# Volume per atom, formation energy and density of states near the Fermi level across a set of crystals of space group F-43m

We have now calculated the volume per atom, formation energy and density of states near the Fermi level for 17 crystals of space group F-43m, using PBEsol in Quantum ESPRESSO, and the results are collected in the table.

| crystal | volume per atom (Å³) | formation energy (eV/atom) | DOS within 0.2 eV of the Fermi level (states/eV per atom) |
|---|---|---|---|
| BaSrHfNbO6 | 13.7 | −3.173 | 0.22 |
| KLaTiNbO6 | 12.3 | −2.980 | 0.21 |
| RbLaTiNbO6 | 12.5 | −2.932 | 0.22 |
| SrHfNbPbO6 | 13.5 | −2.737 | 0.34 |
| KSrNbSbO6 | 13.6 | −2.266 | 0.16 |
| NaNbSnBiO6 | 14.2 | −1.621 | 0.18 |
| LiMgCdPd | 16.4 | −0.456 | 0.35 |
| ScAlCdAu | 18.2 | −0.418 | 0.34 |
| MgGaAgPt | 15.9 | −0.350 | 0.31 |
| SrLaCd4 | 25.7 | −0.324 | 0.54 |
| TiTaIr4 | 15.6 | −0.272 | 1.29 |
| Li2CdPb | 20.2 | −0.270 | 0.16 |
| ScAlCdCu | 16.7 | −0.222 | 0.36 |
| Be4GaRe | 9.8 | −0.053 | 0.54 |
| NiAg2Sn | 16.1 | 0.029 | 0.42 |
| TiNiCuW | 13.3 | 0.143 | 1.34 |
| MnFeAgGe | 13.6 | 0.277 | 0.59 |

As far as this table goes, the formation energy and the volume per atom look unrelated. None of the other crystals reaches the volume per atom of SrLaCd4, which is 25.7 Å³, and none goes below that of Be4GaRe, which is 9.8 Å³. Splitting the table, we find a mean volume per atom of 19.4 Å³ for the 5 crystals that contain cadmium and 13.7 Å³ for the others.